# Crystals with the rock-salt structure that contain oxygen: lattice parameter a and density

Here we list lattice parameter a and density for 7 crystals with the rock-salt structure that contain oxygen. The calculations used r2SCAN+D3(BJ) and were run in GPAW. The mean atomic mass is given by the formula of each crystal. It is not a result of the calculations.

| crystal | mean atomic mass (u) | a (Å) | density (g/cm³) |
|---|---|---|---|
| HgO | 108 | 4.856 | 12.566 |
| SrO | 52 | 5.150 | 5.040 |
| CaO | 28 | 4.786 | 3.398 |
| BaO | 77 | 5.552 | 5.950 |
| CdO | 64 | 4.688 | 8.279 |
| MgO | 20 | 4.191 | 3.636 |
| ZnO | 41 | 4.252 | 7.031 |

Crystals with a larger lattice parameter a mostly have a higher mean atomic mass as well. There are exceptions. The trend does not hold for SrO and HgO. Lattice parameter a: 5.150 Å for SrO, 4.856 Å for HgO. Mean atomic mass: 52 u for SrO, 108 u for HgO. So SrO has the larger lattice parameter a, but its mean atomic mass is lower.